The following 10 crystals that contain oxygen are shown with band gaps. The calculations used PBE and were run in GPAW. The crystal structures used here were relaxed beforehand with PBEsol. The mean atomic mass was not calculated with the other values. It is taken from the formula.

```
crystal    structure  mean atomic mass (u)  band gap (eV)
Ce2InO2       I4/mmm                 85.41            0.0
LiTiWO5         Amm2                 39.83            0.0
SrZnOsO4        I4mm                 58.18            0.0
W2S3O3          Cmmm                 63.98            0.0
MgZn6CdO8         Cm                 41.06            0.9
HfZn4SiO8        I-4                 42.58            2.5
Sr2ZrTiO6       Amm2                 41.03            2.8
BaCaZr2O6       Amm2                 45.59            3.4
Sc2SiGeO7         Cm                 27.51            4.5
ScAlO3            R3                 23.99            4.6
```

A higher mean atomic mass goes with a smaller band gap in most cases here. This does not hold for BaCaZr2O6 and LiTiWO5. BaCaZr2O6 has the higher mean atomic mass of the two, 45.59 u against 39.83 u. Its band gap of 3.4 eV is larger than the 0.0 eV of LiTiWO5.